**Computed work function and surface energy of films that contain copper**

Each row is one of 14 films that contain copper, and the columns give the work function and surface energy. The numbers are calculated, using PBEsol as implemented in VASP 6.6.1.

```
crystal          crystal structure    film  work function (eV)  surface energy (J/m²)
Cu2SeBr(11-20)                 R3m   5.8 Å               5.668                  0.348
Ba2CuO3(001)                  Immm  12.9 Å               1.613                  0.447
SrCuPbO3(100)                 Imm2   3.5 Å               2.522                  0.459
InCuAg2(100)                 I-4m2   4.0 Å               4.266                  0.991
CoCuTe4(001)                P2_1/c  12.7 Å               4.644                  0.521
CuAgO(100)                  P4_322   8.8 Å               5.453                  0.787
NiCuO4(110)                   Imma   7.9 Å               6.729                  0.864
Al2CoCu(100)                Pmn2_1   8.3 Å               4.663                  1.575
Cu2AgSn2(100)                 C2/m  11.6 Å               4.477                  0.886
Hf2Cu(001)                  I4/mmm  22.0 Å               4.035                  2.764
CuS2(001)                     Pa-3  11.4 Å               5.183                  0.297
CuPd(110)                CsCl type  18.8 Å               5.168                  1.722
NiCu2(001)                  I4/mmm  10.6 Å               4.765                  1.831
GaCuPtAs(11-20)               P3m1   7.6 Å               4.806                  0.976
```

The work function is largest for NiCuO4(110) (6.729 eV) and smallest for Ba2CuO3(001) (1.613 eV). Knowing the surface energy of a crystal here doesn't let you guess its work function. There is no clear pattern between them.